# Calculated lattice parameter a and band gap for crystals of space group P6_3mc that contain carbon

For 11 crystals of space group P6_3mc that contain carbon, the lattice parameter a and band gap were calculated with r2SCAN+rVV10, using VASP, and the results are collected in the following table.

```
crystal   a (Å)  band gap (eV)
VBC2     2.9608           0.00
CrRuCN   2.7931           0.00
VBiC2    3.3486           0.25
NbGaC2   3.4505           0.37
VGaC2    3.2984           0.45
TaBC2    3.1645           0.46
SnC      3.5668           1.06
ZrSiC2   3.3011           1.09
HfSiC2   3.2913           1.32
GeC      3.2358           2.39
SiC      3.0738           2.58
```

For this set, the lattice parameter a and the band gap appear to be unrelated. The lattice parameter a is largest for SnC, at 3.5668 Å, and smallest for CrRuCN, at 2.7931 Å.